Substitution energy, distance to the site's neighbours and density of states near the Fermi level: calculated values for gold-doped crystals

Below are the substitution energy, distance to the site's neighbours and density of states near the Fermi level of 10 gold-doped crystals. Each value was computed with PBE in VASP 6.6.1.

| crystal | crystal structure | defect | substitution energy (eV) | mean distance to neighbours (Å) | DOS within 0.4 eV of the Fermi level (states/eV per atom) |
|---|---|---|---|---|---|
| PdPb2 | I4/mcm | Au-doped, cell of 24 atoms | 0.372 | 3.067 | 0.47 |
| Ta | bcc | Au-doped, cell of 32 atoms | -0.302 | 2.902 | 1.18 |
| HfPd2 | I4/mmm | Au-doped, cell of 27 atoms | -0.022 | 2.872 | 0.51 |
| Zr2Ni | I4/mcm | Au-doped, cell of 24 atoms | -0.099 | 2.828 | 1.20 |
| Al3Pd2 | P-3m1 | Au-doped, cell of 30 atoms | 0.803 | 2.767 | 0.24 |
| PdPt3Si4 | Pm | Au-doped, cell of 32 atoms | 1.612 | 2.744 | 0.28 |
| PtSi | Pnma | Au-doped, cell of 32 atoms | 1.825 | 2.738 | 0.27 |
| Cu | fcc | Au-doped, cell of 27 atoms | -0.049 | 2.632 | 0.29 |
| CoNiSi4 | R-3m | Au-doped, cell of 24 atoms | 2.177 | 2.518 | 0.21 |
| In2FeS4 | spinel | Au-doped, cell of 28 atoms | 0.529 | 2.488 | 0.32 |

There is a general tendency for the density of states near the Fermi level to be lower where the substitution energy is higher. Compare Au-doped PdPb2 (substitution energy 0.372 eV, density of states near the Fermi level 0.47 states/eV per atom) with Au-doped Cu (substitution energy -0.049 eV, density of states near the Fermi level 0.29 states/eV per atom). The substitution energy is higher for Au-doped PdPb2, but the density of states near the Fermi level is higher, contrary to the tendency. Of the crystals listed, Au-doped Zr2Ni has the highest density of states near the Fermi level, 1.20 states/eV per atom, and Au-doped CoNiSi4 has the lowest, 0.21 states/eV per atom. Here the defects are neutral. In computing their energies, atoms are taken from or returned to the pure elements.